# Calculated ionisation energy, electron affinity and band gap for films with (010) faces that contain oxygen

This brief covers 9 films with (010) faces that contain oxygen. For each, it gives ionisation energy, electron affinity and band gap. The values come from PBE calculations run in CP2K 2026.2. The geometries are PBEsol-relaxed.

\begin{tabular}{lrrrrr}
\hline
crystal & crystal structure & film & ionisation energy (eV) & electron affinity (eV) & band gap (eV) \\
\hline
Cd2SnO4(010) & Pbam & 14.9 Å & 5.9 & 5.32 & 0.552 \\
Ta2O5(010) & Pmmn & 13.0 Å & 5.6 & 4.60 & 0.964 \\
NbGaO4(010) & Cmmm & 10.0 Å & 7.3 & 5.68 & 1.657 \\
Ge2N2O(010) & Cmc2\_1 & 11.6 Å & 6.6 & 4.62 & 1.957 \\
MgZnO2(010) & Cm & 6.5 Å & 5.7 & 3.52 & 2.166 \\
ZrHfO4(010) & Pmmn & 5.4 Å & 4.8 & 2.24 & 2.589 \\
TiO2(010) & Pbcn & 11.0 Å & 7.1 & 4.45 & 2.615 \\
TaAlO4(010) & C2/c & 10.0 Å & 7.0 & 3.81 & 3.208 \\
KLaC2O6(010) & C2/m & 7.6 Å & 6.6 & 3.05 & 3.517 \\
\hline
\end{tabular}

The band gap spans from 0.552 eV for Cd2SnO4(010) to 3.517 eV for KLaC2O6(010). The electron affinity and the band gap tend to move in opposite directions. Crystals with a larger electron affinity mostly have a smaller band gap. TiO2(010) and MgZnO2(010) form an exception. TiO2(010) has a larger electron affinity (4.45 eV against 3.52 eV). Its band gap is larger all the same (2.615 eV against 2.166 eV).